**Calculation record: transverse speed of sound, bulk modulus, Young's modulus and entropy at 298 K of crystals that contain hafnium**

For 17 crystals that contain hafnium, the transverse speed of sound, bulk modulus, Young's modulus and entropy at 298 K were calculated with PET-OMAD-S, using UPET, and are listed below.

```json
[
  {"crystal": "Hf2VB6", "structure": "R-3m", "transverse speed of sound (km/s)": 4.7, "bulk modulus (GPa)": 239.82, "Young's modulus (GPa)": 490.57, "entropy at 298 K (J/(K·mol of atoms))": 13.6},
  {"crystal": "ZrHf2C2N", "structure": "I4mm", "transverse speed of sound (km/s)": 3.8, "bulk modulus (GPa)": 234.18, "Young's modulus (GPa)": 398.24, "entropy at 298 K (J/(K·mol of atoms))": 20.0},
  {"crystal": "HfIr3", "structure": "Cu3Au type", "transverse speed of sound (km/s)": 2.7, "bulk modulus (GPa)": 273.03, "Young's modulus (GPa)": 383.52, "entropy at 298 K (J/(K·mol of atoms))": 36.6},
  {"crystal": "HfNb3C4", "structure": "Pm-3m", "transverse speed of sound (km/s)": 4.0, "bulk modulus (GPa)": 264.07, "Young's modulus (GPa)": 383.10, "entropy at 298 K (J/(K·mol of atoms))": 19.1},
  {"crystal": "HfSiO", "structure": "P4/nmm", "transverse speed of sound (km/s)": 3.3, "bulk modulus (GPa)": 183.11, "Young's modulus (GPa)": 270.10, "entropy at 298 K (J/(K·mol of atoms))": 23.9},
  {"crystal": "HfRu", "structure": "CsCl type", "transverse speed of sound (km/s)": 2.6, "bulk modulus (GPa)": 196.45, "Young's modulus (GPa)": 252.76, "entropy at 298 K (J/(K·mol of atoms))": 34.0},
  {"crystal": "HfW2", "structure": "cubic Laves", "transverse speed of sound (km/s)": 2.2, "bulk modulus (GPa)": 214.51, "Young's modulus (GPa)": 216.29, "entropy at 298 K (J/(K·mol of atoms))": 36.4},
  {"crystal": "HfSiS", "structure": "P4/nmm", "transverse speed of sound (km/s)": 3.3, "bulk modulus (GPa)": 136.42, "Young's modulus (GPa)": 215.13, "entropy at 298 K (J/(K·mol of atoms))": 25.7},
  {"crystal": "HfSi", "structure": "Cmcm", "transverse speed of sound (km/s)": 2.8, "bulk modulus (GPa)": 142.47, "Young's modulus (GPa)": 201.73, "entropy at 298 K (J/(K·mol of atoms))": 28.6},
  {"crystal": "HfNi2Si2", "structure": "I4/mmm", "transverse speed of sound (km/s)": 2.8, "bulk modulus (GPa)": 175.54, "Young's modulus (GPa)": 182.44, "entropy at 298 K (J/(K·mol of atoms))": 26.4},
  {"crystal": "Zr3HfNi4Sn4", "structure": "P-43m", "transverse speed of sound (km/s)": 2.8, "bulk modulus (GPa)": 126.00, "Young's modulus (GPa)": 177.45, "entropy at 298 K (J/(K·mol of atoms))": 32.2},
  {"crystal": "ZrHfNi4Si4", "structure": "Cmmm", "transverse speed of sound (km/s)": 2.9, "bulk modulus (GPa)": 171.57, "Young's modulus (GPa)": 173.54, "entropy at 298 K (J/(K·mol of atoms))": 25.7},
  {"crystal": "HfAlPd2", "structure": "P6_3/mmc", "transverse speed of sound (km/s)": 2.3, "bulk modulus (GPa)": 152.03, "Young's modulus (GPa)": 149.47, "entropy at 298 K (J/(K·mol of atoms))": 34.1},
  {"crystal": "HfAlNi2", "structure": "Heusler", "transverse speed of sound (km/s)": 2.2, "bulk modulus (GPa)": 158.78, "Young's modulus (GPa)": 129.49, "entropy at 298 K (J/(K·mol of atoms))": 34.0},
  {"crystal": "HfS2", "structure": "P2_1/c", "transverse speed of sound (km/s)": 2.5, "bulk modulus (GPa)": 68.05, "Young's modulus (GPa)": 106.76, "entropy at 298 K (J/(K·mol of atoms))": 29.7},
  {"crystal": "HfAlPd2", "structure": "Heusler", "transverse speed of sound (km/s)": 1.5, "bulk modulus (GPa)": 158.10, "Young's modulus (GPa)": 68.71, "entropy at 298 K (J/(K·mol of atoms))": 40.8},
  {"crystal": "HfTeS", "structure": "F-43m", "transverse speed of sound (km/s)": 1.5, "bulk modulus (GPa)": 36.79, "Young's modulus (GPa)": 41.54, "entropy at 298 K (J/(K·mol of atoms))": 38.5}
]
```

Across the table, the entropy at 298 K mostly decreases as the transverse speed of sound increases. Compared with HfAlNi2, HfIr3 has a higher transverse speed of sound (2.7 km/s against 2.2 km/s) but an entropy at 298 K that is higher (36.6 J/(K·mol of atoms) against 34.0 J/(K·mol of atoms)). This pair runs against the tendency. The 3 crystals that contain aluminium have a mean transverse speed of sound of 2.0 km/s, the others a mean of 3.0 km/s.